We used UPET with PET-OMAD-S to calculate the minimum optical phonon frequency and mean nearest-neighbour distance of 18 crystals that contain bromine, and the table summarizes what came out. The mean atomic mass needs no calculation, as it follows from the formula alone.

```
crystal       structure  mean atomic mass (u)  min. optical phonon at Γ (cm⁻¹)  mean nearest-neighbour distance (Å)
Ni2BrN            P-4m2                 52.82                               97                               1.9959
Cu2BrN            P-4m2                 55.25                               72                               2.0584
KBrF4            I4/mcm                 32.50                               65                               2.0593
LiAlPBr             R3m                 36.20                               53                               2.3575
Cs2Cu2Br3Cl3       Fmm2                 73.90                               38                               2.5288
ZrWPBr             Pmm2                 96.49                              -37                               2.5583
Cs2Au2Br3Cl3       Fmm2                100.58                               21                               2.6581
Ag3BrCl2         I4/mmm                 79.07                               21                               2.6963
Cs2PdBr6          Fm-3m                 94.63                               42                               2.7570
Cs2AuPBr6        P4/mmm                 97.32                              -74                               2.8086
Cs2Ge2BrCl5        Cmmm                 66.82                             -108                               2.8298
KSn2AsBr2         P-6m2                 85.21                               43                               3.0596
Cs3LuBr6          Fm-3m                105.31                              -51                               3.0893
CsAgPb2Br6       P4/mmm                113.46                              -73                               3.0917
CsKPb2Br6        P4/mmm                106.58                              -59                               3.1672
K4PBr              R-3m                 44.54                               51                               3.1939
K6BrCl5            Cmmm                 40.98                               43                               3.2443
CsKIBr             P4mm                 94.70                               28                               3.4305
```

The highest minimum optical phonon frequency in the table belongs to Ni2BrN, at 97 cm⁻¹, while Cs2Ge2BrCl5 has the lowest, at -108 cm⁻¹. The mean atomic mass tends to run against the minimum optical phonon frequency, being lower for most crystals whose minimum optical phonon frequency is higher. Cs2Au2Br3Cl3 and Cs2Ge2BrCl5 go against this tendency: with a minimum optical phonon frequency of 21 cm⁻¹, Cs2Au2Br3Cl3 exceeds Cs2Ge2BrCl5 (-108 cm⁻¹) in this respect, yet its mean atomic mass, 100.58 u, is higher than that of Cs2Ge2BrCl5, 66.82 u. Taken as a group, the 9 crystals that contain caesium average -26 cm⁻¹ in minimum optical phonon frequency, against 45 cm⁻¹ for all other entries. Negative values among the phonon frequencies in the table represent imaginary frequencies. Their presence means that this form of the structure is not stable.